**Lattice parameter a, density and band gap of crystals of space group R-3m that contain bromine**

In this section we look at 9 crystals of space group R-3m that contain bromine, whose lattice parameter a, density and band gap were calculated with r2SCAN+rVV10 in VASP and are given in the table below.

```
crystal    a (Å)  density (g/cm³)  band gap (eV)
La2GeBr2  4.4098              5.1            0.6
NiBr2     3.6426              5.2            1.6
SnPbBr4   4.3491              5.2            2.3
K2BrCl    4.5153              2.5            5.2
CdBr2     3.9877              5.2            3.3
NaCuBr2   3.9544              4.7            1.8
HfBrN     3.5960              8.3            2.1
PdBr2     3.7812              6.2            0.0
ZrBr      3.5192              5.7            0.0
```

The lattice parameter a is largest for K2BrCl, where it reaches 4.5153 Å, and smallest for ZrBr, where it comes to 3.5192 Å. In most cases, a crystal with a higher density has a smaller lattice parameter a, though this should be read as a tendency rather than a strict rule. SnPbBr4 is one case that doesn't fit. Its density of 5.2 g/cm³ is higher than the 4.7 g/cm³ of NaCuBr2. Its lattice parameter a of 4.3491 Å is larger than the 3.9544 Å of NaCuBr2.